## Crystals of space group Pmn2_1 that contain lead: volume per atom and band gap

For 9 crystals of space group Pmn2_1 that contain lead, the volume per atom and band gap listed here come from calculations with PBE, carried out in the unnamed plane-wave code.

```
crystal    volume per atom (Å³)  band gap (eV)
SiGe2Pb                  27.012          0.000
SrTi2PbO6                12.332          1.957
GePbCl4                  32.666          2.827
SnPbCl4                  28.754          3.210
Sr4PdPb                  37.276          0.000
SrSn2PbO6                13.870          1.244
SrRu2PbO6                12.528          0.000
SrIr2PbO6                12.705          0.000
PbSO4                    15.814          4.064
```

Averaged over the 5 crystals that contain strontium, the band gap comes to 0.640 eV. The remaining crystals average 2.525 eV. The band gap and the volume per atom show no clear connection in this table. Band gaps from PBE generally fall below the measured gaps. With PBE, volumes are usually a bit larger than in measurements, so the resulting densities are slightly low.